We calculated the elastic constant C11 and volume per atom of 19 crystals of two elements. The calculations used PBEsol and were run in VASP 6.6.1.

| crystal | structure | C11 (GPa) | volume per atom (Å³) |
|---|---|---|---|
| Ag3Pt | P6_3/mmc | 221.2 | 16.13 |
| NiN | zinc blende | 256.9 | 9.70 |
| HfIr3 | Cu3Au type | 458.4 | 15.07 |
| InSe | rock salt | 84.6 | 24.51 |
| LaTl3 | Cu3Au type | 80.2 | 27.53 |
| Ca3Bi2 | P-3m1 | 58.5 | 33.78 |
| LiAg7 | Fm-3m | 128.7 | 16.37 |
| Ti2Co | antifluorite | 226.5 | 15.54 |
| Al2Pd | antifluorite | 161.9 | 17.02 |
| InF3 | R-3c | 38.2 | 15.01 |
| Mg2Pt | antifluorite | 118.6 | 20.01 |
| CuPd3 | I4/mmm | 231.9 | 13.83 |
| HfCo3 | Cu3Au type | 272.0 | 12.31 |
| CuSe2 | Pa-3 | 115.4 | 18.45 |
| YAl3 | Cu3Au type | 165.0 | 18.79 |
| CaB6 | Pm-3m | 440.4 | 10.06 |
| IrRu | WC type | 666.5 | 13.70 |
| PdSi | P2_13 | 194.8 | 14.01 |
| SnO2 | P3_221 | 12.8 | 16.45 |

The volume per atom is largest for Ca3Bi2 (33.78 Å³) and smallest for NiN (9.70 Å³). Crystals with a higher elastic constant C11 mostly have a smaller volume per atom. YAl3 and InF3 go against this. YAl3 has a higher elastic constant C11 (165.0 GPa against 38.2 GPa), yet its volume per atom is larger (18.79 Å³ against 15.01 Å³).